Table of minimum direct gaps for crystals that contain bismuth

For 10 crystals that contain bismuth we calculated the minimum direct gaps with MS2 in VASP 6.6.1, and the results are gathered in the table below. The geometries were taken from an earlier relaxation with r2SCAN. Note on the columns: the mean atomic mass follows from the formula alone and does not depend on the calculations. Calculations of this kind do not tell us whether all of these crystals can actually be made, and some of them exist only on paper.

| crystal | structure | minimum direct gap (eV) | mean atomic mass (u) |
|---|---|---|---|
| AlBiO3 | R3c | 3.042 | 56.79 |
| Cs2RbBiH6 | Fm-3m | 2.439 | 56.63 |
| SrBiO3 | P2_1/c | 1.272 | 68.92 |
| KSn2BiO6 | P4/mmm | 3.087 | 58.15 |
| Al2BiSe4 | P4/nnc | 2.585 | 82.69 |
| Bi4TeSeO4 | Cmmm | 1.033 | 110.65 |
| K2Bi4S7 | C2/c | 1.736 | 87.58 |
| Ag3BiS3 | R3c | 1.471 | 89.82 |
| Cs2RbBiF6 | Fm-3m | 5.105 | 67.43 |
| In2BiSe4 | P4/nnc | 1.946 | 107.79 |

As a rule of thumb for this table, a larger minimum direct gap goes along with a lower mean atomic mass, though not in every case. The tendency does not hold for Cs2RbBiF6 and Cs2RbBiH6. Although the minimum direct gap of Cs2RbBiF6 is larger (5.105 eV against 2.439 eV), its mean atomic mass is higher than that of Cs2RbBiH6 (67.43 u against 56.63 u). Of all the crystals in the table, Cs2RbBiF6 has the largest minimum direct gap at 5.105 eV, while Bi4TeSeO4 has the smallest at 1.033 eV.